Worked example on point defects in crystals that contain gallium: distance to the site's neighbours, maximum gap near the Fermi level and change in volume per atom

We calculated the distance to the site's neighbours, maximum gap near the Fermi level and change in volume per atom for 13 point defects in crystals that contain gallium with r2SCAN in the unnamed code. The results are given in the table.

```
crystal	crystal structure	defect	mean distance to neighbours (Å)	max. gap near the Fermi level (eV)	change in volume (%)
Ga2In3P5	R3m	Pb-doped, cell of 30 atoms	2.6635	0.738	1.746
GaP	wurtzite	12.5% Se	2.5711	0.324	3.541
AlGaAsP	Pm	Si-doped, cell of 48 atoms	2.3913	1.526	0.421
AlGaIn2Sb3As	Cm	Si-doped, cell of 32 atoms	2.5743	0.450	-0.732
Ca2Ga2O5	Ima2	Pb-doped, cell of 36 atoms	2.2438	1.571	5.118
ZnGa2S4	I-4	N-doped, cell of 35 atoms	1.9596	1.734	-1.748
GaAs	wurtzite	S-doped, cell of 48 atoms	2.4842	0.855	0.413
NbGaO4	C2/m	16.7% Zn	2.0429	3.529	0.635
AlGaInP3	C2	Sn-doped, cell of 36 atoms	2.5508	1.653	1.733
ScAlGa2In2N6	Cm	Se-doped, cell of 36 atoms	2.5418	1.490	4.015
AlGaInAsP2	Cm	O-doped, cell of 36 atoms	2.3300	0.552	-1.550
SrGa2Te2Se2	Cccm	I-doped, cell of 28 atoms	2.8376	1.224	1.553
AlGa2InO6	R3	Si-doped, cell of 40 atoms	1.8523	3.256	0.159
```

Crystals with a larger maximum gap near the Fermi level mostly had a smaller distance to the site's neighbours, though the tendency was not strict. Comparing Sn-doped AlGaInP3 with O-doped AlGaInAsP2 gave a counterexample. The maximum gap near the Fermi level of Sn-doped AlGaInP3, 1.653 eV, was larger than that of O-doped AlGaInAsP2, 0.552 eV, whereas its distance to the site's neighbours, 2.5508 Å, was larger than the 2.3300 Å found for O-doped AlGaInAsP2. In this set, the distance to the site's neighbours ranged from 1.8523 Å for Si-doped AlGa2InO6 to 2.8376 Å for I-doped SrGa2Te2Se2.